**The band gaps of crystals that contain potassium**

For 9 crystals that contain potassium, the band gaps were calculated with PBE0, using PySCF, and are collected in the table below. The geometry of each crystal was taken from a previous relaxation with PBEsol. Note on the mass column: these values follow from the formulas and are not calculated results.

| crystal | structure | mean atomic mass (u) | band gap (eV) |
|---|---|---|---|
| RbKSn2O3 | R-3m | 58.57 | 2.39 |
| KI | rock salt | 83.00 | 5.66 |
| K2PdBr4 | P4/mmm | 72.03 | 3.26 |
| K2AuBi | Cmcm | 121.04 | 1.85 |
| KBr | rock salt | 59.50 | 6.51 |
| K2PtBr4 | P4/mmm | 84.70 | 3.55 |
| K4ICl3 | Pm-3m | 48.71 | 6.51 |
| KCl | rock salt | 37.27 | 7.37 |
| KF | rock salt | 29.05 | 9.09 |

Of the crystals in the table, KF has the largest band gap (9.09 eV) and K2AuBi has the smallest band gap (1.85 eV). The band gap mostly runs against the mean atomic mass: crystals with a higher mean atomic mass generally show a smaller band gap. The trend does not hold for KI and RbKSn2O3. Although KI has the higher mean atomic mass, 83.00 u compared with 58.57 u, its band gap of 5.66 eV is larger than that of RbKSn2O3, 2.39 eV. The mean atomic mass of RbKSn2O3 (58.57 u) is close to that of KBr (59.50 u). Their band gap, however, differs clearly, at 2.39 eV against 6.51 eV.